Calculated mean nearest-neighbour distance and Fermi velocity for crystals with the fluorite structure

Below are 9 crystals with the fluorite structure. For each, mean nearest-neighbour distance and Fermi velocity were computed with PW91 in VASP.

```
crystal  mean nearest-neighbour distance (Å)  mean Fermi velocity (×10⁵ m/s)
AuSn2                                   2.95                             9.2
CoSi2                                   2.32                             7.4
IrSn2                                   2.79                             7.2
NiSi2                                   2.36                             7.0
RuSi2                                   2.46                             5.3
CrSi2                                   2.45                             4.0
SnS2                                    2.81                             3.9
TiSi2                                   2.58                             3.6
TiS2                                    2.59                             2.3
```

No crystal in the table exceeds AuSn2 in mean nearest-neighbour distance, at 2.95 Å. None falls below CoSi2, at 2.32 Å. No clear link between mean nearest-neighbour distance and Fermi velocity appears here. IrSn2 and SnS2 have nearly the same mean nearest-neighbour distance, 2.79 Å and 2.81 Å. Their Fermi velocity differs clearly, 7.2 ×10⁵ m/s against 3.9 ×10⁵ m/s.